CP2K calculations with LDA gave the density of states near the Fermi level, density and mean nearest-neighbour distance of the 10 crystals of space group R-3m that contain selenium in the table.

| crystal | DOS within 0.2 eV of the Fermi level (states/eV per atom) | density (g/cm³) | mean nearest-neighbour distance (Å) |
|---|---|---|---|
| Sc2GeTe2Se2 | 0.84 | 5.1 | 2.6393 |
| GeBi2Te2Se2 | 0.38 | 7.9 | 2.8887 |
| Al2Te2Se | 0.28 | 5.2 | 2.6741 |
| Cd2SeS | 0.27 | 6.7 | 2.7289 |
| CuBiSe2 | 0.21 | 8.4 | 2.6987 |
| AgAsSe2 | 0.20 | 7.0 | 2.7108 |
| ZnGeSe2 | 0.19 | 6.3 | 2.6624 |
| GeSb2Te2Se2 | 0.12 | 6.6 | 2.8756 |
| MgSe2 | 0.12 | 4.1 | 2.4967 |
| ZnPbSe2 | 0.08 | 8.1 | 2.7394 |

In this table, a larger mean nearest-neighbour distance usually comes with a higher density. An exception: GeSb2Te2Se2 has a larger mean nearest-neighbour distance than CuBiSe2 (2.8756 Å against 2.6987 Å), yet its density is lower (6.6 g/cm³ against 8.4 g/cm³).